# Work function and density of states near the Fermi level for films with (100) faces that contain oxygen

Calculated work function and density of states near the Fermi level of 9 films with (100) faces that contain oxygen are given below. Method: PBE. Program: GPAW 26.7.0.

| crystal | crystal structure | film | work function (eV) | DOS within 0.2 eV of the Fermi level (states/eV per atom) |
|---|---|---|---|---|
| Ir5Se2O8(100) | – | 11 Å, Se at the surface | 4.960 | 0.707 |
| TiVO4(100) | P-42_1m | 4.6 Å | 5.301 | 0.351 |
| NbWO4(100) | Cmmm | 7.0 Å | 5.122 | 0.806 |
| W4BO(100) | I-4m2 | 8.7 Å | 4.516 | 0.518 |
| Nb3W3S2O10(100) | – | 11 Å, S at the surface | 4.924 | 0.538 |
| W2SeO3(100) | – | 10 Å, Se at the surface | 4.085 | 0.447 |
| MoSO(100) | Cmmm | 6.9 Å | 4.932 | 0.575 |
| VWO4(100) | Cmmm | 10.0 Å | 4.577 | 0.422 |
| VO2(100) | P4_2/mnm | 4.6 Å | 5.519 | 0.412 |

NbWO4(100) has the highest density of states near the Fermi level in the table (0.806 states/eV per atom), TiVO4(100) the lowest (0.351 states/eV per atom). In this table, work function does not follow density of states near the Fermi level in any clear way. The mean density of states near the Fermi level is 0.395 states/eV per atom among the 3 crystals that contain vanadium and 0.599 states/eV per atom among the others.